Crystals of space group Imm2 and their volume per atom and minimum optical phonon frequency

We ran rigid-ion Morse calculations in LAMMPS 22 Jul 2025 for 7 crystals of space group Imm2. The table shows the resulting volume per atom and minimum optical phonon frequency.

```
crystal    volume per atom (Å³)  min. optical phonon at Γ (cm⁻¹)
BaSc2TiO6                 12.86                              122
SrSc2TiO6                 12.53                              130
CaSc2TiO6                 12.22                               48
Mg2Co3O5                  12.06                               75
BaZrAl2O6                 11.03                             -179
SrAl2SnO6                 10.55                              -76
ZrSi2GeO8                  9.81                             -250
```

ZrSi2GeO8 has the lowest minimum optical phonon frequency of all entries. SrSc2TiO6 has the highest minimum optical phonon frequency. Compare the minimum optical phonon frequency and volume per atom columns. Mostly, where the minimum optical phonon frequency is higher, the volume per atom is larger too. Take SrSc2TiO6 and BaSc2TiO6. The minimum optical phonon frequency of SrSc2TiO6 is higher (130 cm⁻¹ vs. 122 cm⁻¹), but its volume per atom is smaller (12.53 Å³ vs. 12.86 Å³). This goes against the trend. In this table, imaginary phonon frequencies are listed as negative numbers. A single such frequency is enough to show that the structure is not stable in this form.